## Values of electron affinity and ionisation energy for single layers that contain sulfur

Listed below are 12 single layers that contain sulfur with their electron affinity and ionisation energy. All values were computed with rev-vdW-DF2 using VASP 6.6.1. Crystal structures were relaxed beforehand with PBEsol.

| crystal | electron affinity (eV) | ionisation energy (eV) |
|---|---|---|
| Bi2Sb2Te5S | 4.57 | 5.205 |
| NbReW2S8 | 4.59 | 5.716 |
| NbReWMoS8 | 4.61 | 5.800 |
| NbReMo2S8 | 4.63 | 5.819 |
| CrPS4 | 5.19 | 5.819 |
| ZrHf2S6 | 5.37 | 6.494 |
| CrSBr | 5.44 | 5.901 |
| Hf2SnS6 | 5.62 | 6.679 |
| Hf2TiS6 | 5.72 | 6.268 |
| Zr2TiS6 | 5.74 | 6.298 |
| ZrTiSnS6 | 5.76 | 6.500 |
| TiSn2S6 | 5.97 | 6.523 |

Extremes of ionisation energy: maximum 6.679 eV (Hf2SnS6), minimum 5.205 eV (Bi2Sb2Te5S). The table shows a broad positive relation between electron affinity and ionisation energy: a larger electron affinity usually accompanies a higher ionisation energy. An exception is Hf2TiS6: its electron affinity is larger than that of ZrHf2S6 (5.72 eV against 5.37 eV), yet its ionisation energy is lower (6.268 eV against 6.494 eV).